Computed formation energies in crystals of space group P3m1

For this exercise I calculated the formation energies of 13 crystals of space group P3m1 with PBE, running CP2K, and collected the results in the table below. The mean atomic mass column is taken from the formula, not from the calculations.

| crystal | formation energy (eV/atom) | mean atomic mass (u) |
|---|---|---|
| Hf3SnO8 | -2.8072 | 65.2 |
| ZrHfN2 | -1.8360 | 74.4 |
| Ti2CN | -1.3561 | 30.4 |
| Sc2AlInN4 | -1.1426 | 36.0 |
| BaSrPt2AsP | -1.0042 | 120.2 |
| Ti3Mo3C2N4 | -0.8066 | 42.6 |
| TaNbAsP | -0.8053 | 94.9 |
| Cd6TeSe4S | -0.6026 | 95.8 |
| Nb3VC2 | -0.4723 | 58.9 |
| CsAu3AsCl | -0.3611 | 139.0 |
| Ga4In2Sb3As3 | -0.1941 | 91.5 |
| CoNiSeS | -0.1901 | 57.2 |
| VBC2 | 0.4022 | 21.4 |

Of all entries, VBC2 has the highest formation energy, at 0.4022 eV/atom, and Hf3SnO8 the lowest, at -2.8072 eV/atom. Sorting the table by formation energy does not bring the mean atomic mass values into any recognizable order. Ti3Mo3C2N4 and TaNbAsP have nearly the same formation energy (-0.8066 eV/atom and -0.8053 eV/atom) but clearly different mean atomic masses (42.6 u and 94.9 u).

Calculations of this kind do not tell us whether all of these crystals can be made, and some of them exist only on paper.